### Volume per atom, density and Poisson's ratio of crystals of three elements

We run LDA calculations in VASP on 12 crystals of three elements and collect their volume per atom, density and Poisson's ratio in the table below.

| crystal | structure | volume per atom (Å³) | density (g/cm³) | Poisson's ratio |
|---|---|---|---|---|
| TiTaW2 | Cmm2 | 15.908 | 15.6 | 0.35 |
| CoAgSb2 | P-3m1 | 18.968 | 9.0 | 0.34 |
| FeNi2Pt | Pmmm | 11.601 | 13.2 | 0.33 |
| In2SbP | P-4m2 | 29.031 | 5.5 | 0.31 |
| ScPdSb | half-Heusler | 20.290 | 7.5 | 0.31 |
| AlCuO2 | R-3m | 9.656 | 5.3 | 0.31 |
| In3AsP2 | P6_3mc | 25.656 | 5.2 | 0.30 |
| Al2CoCu | P4/mmm | 11.731 | 6.2 | 0.29 |
| Y3Mg2Tl | P-3m1 | 25.249 | 5.7 | 0.28 |
| NaCoO2 | R-3m | 8.916 | 5.3 | 0.25 |
| B3P2N | Cmcm | 12.841 | 2.3 | 0.23 |
| MgTiB4 | Pmmm | 8.627 | 3.7 | 0.14 |

The Poisson's ratio runs from 0.14 for MgTiB4 up to 0.35 for TiTaW2. Poisson's ratio and density tend to move together here: a higher Poisson's ratio usually comes with a higher density.

Compare AlCuO2 with Al2CoCu. With 0.31 against 0.29, AlCuO2 has the higher Poisson's ratio, yet its density of 5.3 g/cm³ comes out lower than the 6.2 g/cm³ we find for Al2CoCu. Another pair that doesn't fit is In3AsP2 and Y3Mg2Tl. If you put their numbers side by side, the Poisson's ratio is 0.30 for In3AsP2 and 0.28 for Y3Mg2Tl, so In3AsP2 has the higher Poisson's ratio. The density, though, is 5.2 g/cm³ for In3AsP2 and 5.7 g/cm³ for Y3Mg2Tl, which makes it lower for In3AsP2.